Table of transverse speed of sound, elastic constant C44, shear modulus and mean nearest-neighbour distance for crystals that contain copper

For 10 crystals that contain copper, the transverse speed of sound, elastic constant C44, shear modulus and mean nearest-neighbour distance given below were calculated with EAM using LAMMPS 22 Jul 2025.

```
crystal  structure  transverse speed of sound (km/s)  C44 (GPa)  shear modulus (GPa)  mean nearest-neighbour distance (Å)
NiCu6Pt      P-6m2                              2.24       42.5                56.95                                2.518
TiCu4Ag      F-43m                              2.39       58.8                46.93                                2.589
AlCuPt2       P3m1                              1.83       36.8                46.75                                2.651
ZrCu     CsCl type                              2.26       68.1                40.52                                2.763
CoCuAg2        R3m                              2.05       36.1                40.35                                2.621
Cu2AgPt        R3m                              1.77       32.5                40.20                                2.601
AlCuAg        P3m1                              2.28       32.8                37.21                                2.716
Ti2NiCu     P4/nmm                              2.43       77.6                36.70                                2.583
Cu7Au        P-6m2                              1.62       19.5                27.90                                2.589
Cu7Au        Fm-3m                              1.58       51.2                26.66                                2.605
```

The mean nearest-neighbour distance is largest for ZrCu, with 2.763 Å, and smallest for NiCu6Pt, with 2.518 Å. In these crystals, the mean nearest-neighbour distance and the elastic constant C44 do not appear to be related in any clear way. Ti2NiCu and Cu7Au (P-6m2) have nearly the same mean nearest-neighbour distance (2.583 Å and 2.589 Å) but clearly different values of the elastic constant C44, at 77.6 GPa and 19.5 GPa.